## Calculated electron affinity, band gap and ionisation energy for films with (001) faces

The table below lists 15 films with (001) faces with their electron affinity, band gap and ionisation energy, all calculated with PBE in CP2K. The crystal structures were not relaxed with the same method. That step had already been done with PBEsol.

```
crystal	crystal structure	film	electron affinity (eV)	band gap (eV)	ionisation energy (eV)
MgSnS2(001)	–	10 Å, Sn at the surface	3.6	0.7	4.3
InSb(001)	Pa-3	7.9 Å	3.9	0.5	4.4
HfTiO4(001)	P2_1	10.1 Å	1.8	2.7	4.4
LiScTe4(001)	P2_1/c	7.0 Å	4.2	0.6	4.8
Ir2SbAsS2(001)	P2_1	17.7 Å	4.5	0.5	5.0
BaSnPbO4(001)	–	13 Å, Pb at the surface	2.7	2.3	5.1
Si(001)	diamond	9.5 Å, H-capped	3.7	1.4	5.1
ZnO(001)	rock salt	17.1 Å	4.3	0.8	5.1
CsReN2F2(001)	C2/c	6.1 Å	3.6	1.8	5.4
PbI2(001)	rutile	4.7 Å	3.6	2.5	6.1
LiAlO2(001)	P4_12_12	7.8 Å	2.6	3.8	6.4
MgTa2O6(001)	P4_2/mnm	4.6 Å	5.7	1.7	7.4
ZnSnO3(001)	–	12 Å, O at the surface	6.4	1.6	7.9
SiGeO4(001)	P-42_1m	5.6 Å	5.2	2.9	8.0
CaF2(001)	Pnma	7.0 Å	1.2	6.9	8.0
```

Crystals with a larger band gap mostly have a higher ionisation energy as well, although this is a tendency rather than a strict rule. Compare HfTiO4(001) with ZnSnO3(001). Although the band gap of HfTiO4(001) (2.7 eV) is larger than that of ZnSnO3(001) (1.6 eV), the ionisation energy of HfTiO4(001) (4.4 eV) is lower than that of ZnSnO3(001) (7.9 eV).